Listed below are 11 crystals that contain gallium with their formation energy and shear modulus. All values were calculated with MACE-MPA-0 in MACE.

| crystal | structure | formation energy (eV/atom) | shear modulus (GPa) |
|---|---|---|---|
| Mn3Ga4 | Immm | -0.06 | 40 |
| TiAl2GaO6 | R3 | -2.78 | 91 |
| Y2GaInO6 | R3 | -2.71 | 55 |
| Sc3Al3Ga5BN12 | P31m | -0.98 | 55 |
| La2GaNi8Cu | P-6m2 | -0.34 | 54 |
| Ga2BiAs | P3m1 | -0.10 | 17 |
| Al2Ga2Pd7 | P-6m2 | -0.62 | 17 |
| CaAl2Ga2 | Imm2 | -0.30 | 20 |
| Ga2In4As5P | Cm | -0.27 | 25 |
| MgAl3GaCuO8 | R3m | -2.56 | 79 |
| GaPO4 | I-4 | -2.31 | 21 |

The formation energy and the shear modulus broadly run in opposite directions: the crystals with a higher formation energy mostly have a lower shear modulus. An exception is seen with Mn3Ga4 and Al2Ga2Pd7: Mn3Ga4 has the higher formation energy (-0.06 eV/atom against -0.62 eV/atom), yet its shear modulus (40 GPa) is higher than that of Al2Ga2Pd7 (17 GPa). The 4 crystals that contain oxygen have a mean formation energy of -2.59 eV/atom, and the others one of -0.38 eV/atom. The formation energy ranges from -2.78 eV/atom for TiAl2GaO6 to -0.06 eV/atom for Mn3Ga4.